# Density of states near the Fermi level and substitution energy for a set of point defects in crystals that contain molybdenum

This table contains density of states near the Fermi level and substitution energy of 11 point defects in crystals that contain molybdenum. The values come from r2SCAN calculations run in VASP.

```
crystal     crystal structure                      defect  DOS within 0.4 eV of the Fermi level (states/eV per atom)  substitution energy (eV)
PtMo3                   Pm-3n  Ag-doped, cell of 32 atoms                                                      0.939                     2.041
Mo3B2                  P4/mbm  Nb-doped, cell of 30 atoms                                                      0.488                    -0.333
Mo3Si                   Pm-3n  Ga-doped, cell of 32 atoms                                                      0.460                     0.460
Ni2MoSi3                  R3m  As-doped, cell of 24 atoms                                                      0.436                     0.741
MoN                  P6_3/mmc  Rh-doped, cell of 32 atoms                                                      0.405                     2.039
Re3MoTe4S4                R3m  Al-doped, cell of 48 atoms                                                      0.319                     1.230
Ti2MoSi6                 C222   W-doped, cell of 36 atoms                                                      0.286                     0.404
Al5Mo                  P6_322  Sn-doped, cell of 36 atoms                                                      0.190                     1.309
MoSi5C6                    Cm   N-doped, cell of 36 atoms                                                      0.179                    -2.072
MoP2                   Cmc2_1  Ru-doped, cell of 36 atoms                                                      0.173                     0.777
W2MoSi6                  C2/m  Bi-doped, cell of 45 atoms                                                      0.117                     4.392
```

Sorting the entries by density of states near the Fermi level does not produce any clear trend in substitution energy. The density of states near the Fermi level ranges from 0.117 states/eV per atom for Bi-doped W2MoSi6 to 0.939 states/eV per atom for Ag-doped PtMo3.

Defect energies are for neutral defects, with atoms exchanged against the pure elements.